Computed Young's modulus, transverse speed of sound and Poisson's ratio, crystals that contain cobalt

This page collects Young's modulus, transverse speed of sound and Poisson's ratio for 12 crystals that contain cobalt. All values come from MACE-MPA-0 calculations in MACE 0.3.16.

```
crystal	structure	Young's modulus (GPa)	transverse speed of sound (km/s)	Poisson's ratio
Nb8FeCoSi2	P422	227.7	3.3	0.310
HfCoNiSi2	C2/m	220.4	3.2	0.285
CoNiPdRuSi8	Cm	81.7	2.3	0.415
CoMoGe	P-62m	191.2	2.7	0.353
FeCoAs2	Pmn2_1	222.1	3.3	0.248
FeCoB	Pbcm	362.8	4.3	0.241
MnAl5Co2Ni2	P4/mmm	208.4	3.7	0.274
TiVCo6N2	Fm-3m	309.3	4.0	0.284
CoCu5	C2/m	143.8	2.5	0.326
Nb2CoCu	P4/mmm	130.0	2.3	0.364
Co2PdRu2Si10	R3m	67.0	2.1	0.431
YTi2CoH6	Amm2	119.5	3.1	0.320
```

Crystals with a higher Young's modulus mostly have a higher transverse speed of sound as well. The tendency does not hold for CoCu5 and YTi2CoH6. With 143.8 GPa against 119.5 GPa, CoCu5 has the higher Young's modulus, yet its transverse speed of sound (2.5 km/s) is lower than that of YTi2CoH6 (3.1 km/s). Of all crystals in the table, FeCoB has the highest Young's modulus (362.8 GPa) and Co2PdRu2Si10 the lowest (67.0 GPa).